We report the ionisation energy, electron affinity, surface energy and minimum direct gap of 9 films that contain silicon. All values were computed with PBE in GPAW with local orbitals.

| crystal | crystal structure | film | ionisation energy (eV) | electron affinity (eV) | surface energy (J/m²) | minimum direct gap (eV) |
|---|---|---|---|---|---|---|
| Si3Ge2SnC2(11-20) | P3m1 | 3.6 Å | 4.575 | 3.85 | 0.6 | 0.815 |
| SiO2(100) | rutile | 8.5 Å | 8.435 | 3.97 | 1.1 | 4.467 |
| MgSiO3(100) | C2/m | 10.4 Å | 6.523 | 3.64 | 1.1 | 2.900 |
| SnSiO4(010) | Cmmm | 13.0 Å | 7.126 | 5.88 | 1.1 | 1.280 |
| ZrSiO4(001) | I4_1/a | 5.3 Å | 7.345 | 3.49 | 1.0 | 3.874 |
| Si3N4(0001) | P6_3/m | 7.3 Å | 5.564 | 3.77 | 2.7 | 1.806 |
| TiSiO4(100) | Pmn2_1 | 5.7 Å | 7.328 | 4.57 | 0.9 | 2.759 |
| Mg4SiGe(11-20) | R-3m | 9.0 Å | 3.765 | 3.40 | 0.8 | 0.370 |
| SiGe2Sn3C6(010) | Cm | 15.3 Å | 4.818 | 4.41 | 1.9 | 0.589 |

At 8.435 eV, SiO2(100) shows the highest ionisation energy of the set. Mg4SiGe(11-20) shows the lowest, with 3.765 eV. We observe a positive trend between the minimum direct gap and the ionisation energy. Exceptions may occur.

The trend does not hold for Si3Ge2SnC2(11-20) and SiGe2Sn3C6(010). Si3Ge2SnC2(11-20) has a minimum direct gap of 0.815 eV, which is larger than the 0.589 eV of SiGe2Sn3C6(010). Its ionisation energy of 4.575 eV is still lower than the 4.818 eV of SiGe2Sn3C6(010). We separate the 5 crystals that contain oxygen from the rest. Their mean ionisation energy is 7.351 eV, against 4.681 eV for the others.